### Calculated band gaps of crystals of space group R-3m

For this screening we calculated the band gaps of 12 crystals of space group R-3m using WC as implemented in FLEUR, and the results are collected in the table. The geometries used here come from an earlier relaxation with PBEsol. The column with the mean atomic mass needs no calculation, since it follows from the chemical formula.

```
crystal	mean atomic mass (u)	band gap (eV)
CsICl2	82.68	2.175
CuCrO2	36.88	0.950
InAgS2	71.70	0.912
K5CuSb2	62.82	0.877
HfGe5N8	46.69	0.850
Pb2TeS	143.51	0.383
Pb5Se2S3	129.01	0.168
AlCu	45.26	0.000
HfTaC2	95.87	0.000
CoNi3	58.75	0.000
Fe3Pt	90.65	0.000
LuY2B6	46.40	0.000
```

Sorting by band gap leaves the mean atomic mass without a clear pattern.